**Crystals that contain mercury: elastic constant C12 and formation energy**

Using UPET and the PET-OMat-S method, we computed the elastic constant C12 and formation energy for 15 crystals that contain mercury, and the table gathers them in one place.

```
crystal	structure	C12 (GPa)	formation energy (eV/atom)
HgPt	P4/mmm	105	0.06
GdZnHgPt	F-43m	78	-0.52
HgPb2Se3	P-3m1	37	-0.17
Sr4HgSnS6	P-3m1	150	-1.47
Hg3Te2S	P3m1	26	-0.12
Cd5Hg2TeS6	R3m	36	-0.45
CsHg4As3	P4/mmm	20	0.01
Mg2HgSeS2	P3m1	39	-0.92
ZnCd2Hg3Te6	P3m1	23	-0.30
AuHg2Bi	F-43m	53	0.15
CdHg6Te4Se3	R3m	25	-0.21
ZnHgS2	P3m1	42	-0.43
NaCuHgTe2	P-4m2	20	-0.20
CuHg2Sn	Heusler	50	0.29
Li4NiHg2Sn	R3m	36	-0.32
```

No crystal here exceeds CuHg2Sn in formation energy, which reaches 0.29 eV/atom, and none falls below Sr4HgSnS6, at -1.47 eV/atom. In this table, the formation energy and the elastic constant C12 show no clear relation to each other. Of the crystals in the table, 5 contain sulfur. Their mean formation energy is -0.68 eV/atom, against -0.12 eV/atom for the others.